Calculations with PBEsol in the unnamed plane-wave code provided the defect formation energy, density of states near the Fermi level and outward shift of the neighbours for the 8 point defects in crystals that contain mercury in the following table.

```
crystal     crystal structure                                                                      defect  defect formation energy (eV)  DOS within 0.4 eV of the Fermi level (states/eV per atom)  mean outward shift of neighbours (Å)
CaHg                     Cmmm  Ca-on-Hg antisite, +1% biaxial strain in the (110) plane, cell of 32 atoms                          2.63                                                       0.63                                  0.19
Ti4HgPbC2               P-6m2                                  Ti vacancy (site 1 of 2), cell of 31 atoms                          4.22                                                       0.53                                  0.09
Cs2HgGeCl6               Amm2                                                Cs vacancy, cell of 29 atoms                          4.06                                                       0.11                                  0.08
Y3Hf3CoHg2               Amm2                                          Y-on-Hg antisite, cell of 27 atoms                          1.35                                                       1.12                                  0.03
KHg2                     Imma                                                Hg vacancy, cell of 23 atoms                          0.12                                                       0.45                                  0.02
ScZrHg6                 P-6m2                           Sc-on-Hg antisite (site 1 of 2), cell of 24 atoms                         -0.30                                                       0.60                                 -0.01
LiHg3                P6_3/mmc      Li vacancy, +1.2% biaxial strain in the (0001) plane, cell of 23 atoms                          0.14                                                       0.30                                 -0.03
ZnFe2HgSb4              P-3m1                                         Zn-on-Hg antisite, cell of 48 atoms                         -0.13                                                       0.80                                 -0.09
```

Crystals with a higher defect formation energy mostly have a larger outward shift of the neighbours as well. This does not hold for the Ti vacancy in Ti4HgPbC2 and the Ca-on-Hg antisite in CaHg. The defect formation energy of the Ti vacancy in Ti4HgPbC2 is higher (4.22 eV against 2.63 eV), while its outward shift of the neighbours is smaller (0.09 Å against 0.19 Å). At 0.19 Å, the outward shift of the neighbours of the Ca-on-Hg antisite in CaHg is the largest in the table, while the Zn-on-Hg antisite in ZnFe2HgSb4 has the smallest, -0.09 Å.